This table gives calculated values of formation energy, lattice parameter a and density for 8 crystals of the CsCl type that contain cobalt. The calculations were done with SevenNet-0 in SevenNet. Bear in mind that the mean atomic mass needs no calculation of this kind, since it comes straight from the formula.

```
crystal  formation energy (eV/atom)   a (Å)  density (g/cm³)  mean atomic mass (u)
CoCu                          0.225  2.8414            8.866                 61.24
CoW                           0.188  3.0158           14.697                121.39
MnCo                          0.002  2.7809            8.792                 56.94
CoGe                         -0.055  2.9152            8.818                 65.78
FeCo                         -0.071  2.8461            8.268                 57.39
TiCo                         -0.446  2.9786            6.711                 53.40
CoSi                         -0.448  2.7831            6.703                 43.51
AlCo                         -0.637  2.8550            6.131                 42.96
```

Of the crystals in the table, CoCu has the highest formation energy, at 0.225 eV/atom, and AlCo has the lowest, at -0.637 eV/atom. The density and the formation energy tend to rise together in this table, although not without exception. Compared with CoCu, CoW has the higher density (14.697 g/cm³ against 8.866 g/cm³), yet its formation energy of 0.188 eV/atom is lower than the 0.225 eV/atom of CoCu.